# Table of distance to the site's neighbours and change in volume per atom across point defects in crystals that contain strontium

For 15 point defects in crystals that contain strontium we calculated the distance to the site's neighbours and change in volume per atom with PET-OMAD-S, using UPET 0.3.1. The results are collected in the table below.

```
crystal     crystal structure                                           defect  mean distance to neighbours (Å)  change in volume (%)
Sr                        bcc                                         12.5% Cs                            4.128                   6.1
SrLi2             cubic Laves                       La-doped, cell of 48 atoms                            3.741                  -1.0
SrAlAg2Sb                I4mm                       Ba-doped, cell of 25 atoms                            3.563                   1.2
Sr4LiMg                  I422                       Zn-doped, cell of 24 atoms                            3.499                  -1.2
SrSi2                  P4_132                                         6.25% Ba                            3.307                   0.6
SrIr2                I4_1/amd  12.5% La, −1% biaxial strain in the (001) plane                            3.197                   0.1
BaSrSi4                  P2/m                       La-doped, cell of 24 atoms                            3.122                  -2.9
SrCaCu2Sb2              P-3m1                       Pb-doped, cell of 24 atoms                            2.901                   4.9
SrPd2As2               I4/mmm                       Sn-doped, cell of 25 atoms                            2.672                   1.9
SrYCuSe3                 Cmcm                                         16.7% Pd                            2.571                  -0.1
Ba3SrSi8                  R32                       Ge-doped, cell of 24 atoms                            2.488                   0.6
SrCu2O3                  Pmmn                       Lu-doped, cell of 48 atoms                            2.454                  -1.4
Sr2ZnBiP               P2_1/m                       Ge-doped, cell of 30 atoms                            2.445                  -1.8
SrNi2As2               I4/mmm     10% P, +3% biaxial strain in the (001) plane                            2.219                  -0.8
SrRuO3                   Cmcm                                          16.7% N                            1.884                   1.3
```

Comparing the change in volume per atom column with the distance to the site's neighbours column, we find no clear pattern between the two.